Table: Fermi velocity and density of states near the Fermi level, crystals of two elements

For each of 9 crystals of two elements, the Fermi velocity and density of states near the Fermi level were calculated with M06-SX, using VASP 6.6.1, and are entered in the table. The crystal structures used here come from relaxations done with r2SCAN.

| crystal | mean Fermi velocity (×10⁵ m/s) | DOS within 0.2 eV of the Fermi level (states/eV per atom) |
|---|---|---|
| GaSe (zinc blende) | 6.25 | 0.55 |
| PtS (wurtzite) | 7.03 | 0.55 |
| InPd3 (Cu3Au type) | 8.46 | 0.32 |
| PtS (zinc blende) | 8.75 | 0.63 |
| GaSe (P6_3/mmc) | 9.13 | 0.28 |
| GaSe (rock salt) | 11.12 | 0.36 |
| PtS (rock salt) | 14.65 | 0.35 |
| InCu3 (Cu3Au type) | 15.94 | 0.20 |
| InAu3 (Cu3Au type) | 16.00 | 0.24 |

Range of density of states near the Fermi level: from 0.20 states/eV per atom for InCu3 up to 0.63 states/eV per atom for PtS (zinc blende). In crystals whose Fermi velocity is higher, the density of states near the Fermi level is mostly lower. GaSe (rock salt) goes against this: its Fermi velocity is higher than that of InPd3 (11.12 ×10⁵ m/s against 8.46 ×10⁵ m/s), yet its density of states near the Fermi level of 0.36 states/eV per atom is higher than the 0.32 states/eV per atom of InPd3. A further case: Fermi velocity is 14.65 ×10⁵ m/s for PtS (rock salt) and 9.13 ×10⁵ m/s for GaSe (P6_3/mmc), so PtS (rock salt) has the higher Fermi velocity. Even so, the density of states near the Fermi level of PtS (rock salt) (0.35 states/eV per atom) is higher than that of GaSe (P6_3/mmc) (0.28 states/eV per atom). Taking only the 3 crystals that contain indium gives a mean density of states near the Fermi level of 0.25 states/eV per atom. All other entries give 0.45 states/eV per atom.